**Computed density, volume per atom and density of states near the Fermi level for crystals that contain magnesium**

PBEsol calculations performed in VASP provide the density, volume per atom and density of states near the Fermi level of the 12 crystals that contain magnesium collected here. No calculation is needed for the mean atomic mass, which follows from the composition given by the formula.

| crystal | density (g/cm³) | mean atomic mass (u) | volume per atom (Å³) | DOS within 0.2 eV of the Fermi level (states/eV per atom) |
|---|---|---|---|---|
| MgAu2 (cubic Laves) | 12.284 | 139 | 18.846 | 0.419 |
| MgMnBi2 (P4/nmm) | 8.698 | 124 | 23.731 | 0.640 |
| Mg3Pt2 (P6_3/mmc) | 7.819 | 93 | 19.668 | 0.411 |
| MgAlMo4 (C2/m) | 7.580 | 73 | 15.885 | 0.770 |
| Mg3Ir (P6_3/mmc) | 6.014 | 66 | 18.303 | 0.322 |
| Mg4PbAs2P2 (P4/mmm) | 3.924 | 57 | 24.272 | 0.626 |
| MgCdCu2O4 (P4mm) | 5.067 | 41 | 13.429 | 0.272 |
| MgSi2GeP4 (I-4) | 2.870 | 35 | 20.034 | 0.221 |
| MgMn2B2 (Cmmm) | 5.341 | 31 | 9.689 | 0.644 |
| Mg2Al5 (I4/mmm) | 2.458 | 26 | 17.708 | 0.393 |
| MgBe3 (P-6m2) | 1.848 | 13 | 11.534 | 0.147 |
| MgH2 (fluorite) | 1.663 | 9 | 8.758 | 0.085 |

Density and density of states near the Fermi level are positively correlated in this set: crystals whose density is higher mostly have a higher density of states near the Fermi level. The trend does not hold for MgAu2 and MgAlMo4. Although the density of MgAu2, 12.284 g/cm³, is higher than that of MgAlMo4, 7.580 g/cm³, the density of states near the Fermi level of MgAu2 (0.419 states/eV per atom) is lower than that of MgAlMo4 (0.770 states/eV per atom).